# Calculated density of states near the Fermi level, Fermi velocity and formation energy, crystals that contain aluminium

The density of states near the Fermi level, Fermi velocity and formation energy given here for 11 crystals that contain aluminium came from PBE calculations run in SIESTA.

```
crystal     structure  DOS within 0.2 eV of the Fermi level (states/eV per atom)  mean Fermi velocity (×10⁵ m/s)  formation energy (eV/atom)
AlIn             R-3m                                                        0.5                           13.30                        0.19
AlIn           P4/mmm                                                        0.4                           14.68                        0.17
AlCd             R-3m                                                        0.3                           14.64                        0.10
Al2Ga            Immm                                                        0.4                           13.35                        0.03
AlNiCu   half-Heusler                                                        0.5                            6.93                       -0.03
AlNiAg            R3m                                                        0.5                            5.05                       -0.08
Al3Cu          P4/mmm                                                        0.3                           11.11                       -0.10
AlCuPt   half-Heusler                                                        0.4                            8.63                       -0.38
Al2CuRu        P4/mmm                                                        0.3                            6.57                       -0.53
LuAlAu   half-Heusler                                                        1.2                            2.54                       -0.55
AlWN2            P3m1                                                        0.7                            2.38                       -0.76
```

The formation energy ranged from -0.76 eV/atom for AlWN2 to 0.19 eV/atom for AlIn (R-3m). A higher formation energy tended to go with a higher Fermi velocity in this table. An example that did not follow was AlIn (R-3m) against AlCd. The formation energy was 0.19 eV/atom for AlIn (R-3m) and 0.10 eV/atom for AlCd, yet the Fermi velocity of AlIn (R-3m) (13.30 ×10⁵ m/s) was lower than that of AlCd (14.64 ×10⁵ m/s). Likewise, AlNiCu had a higher formation energy than Al3Cu, -0.03 eV/atom compared with -0.10 eV/atom. Its Fermi velocity, at 6.93 ×10⁵ m/s, was nevertheless lower than the 11.11 ×10⁵ m/s recorded for Al3Cu.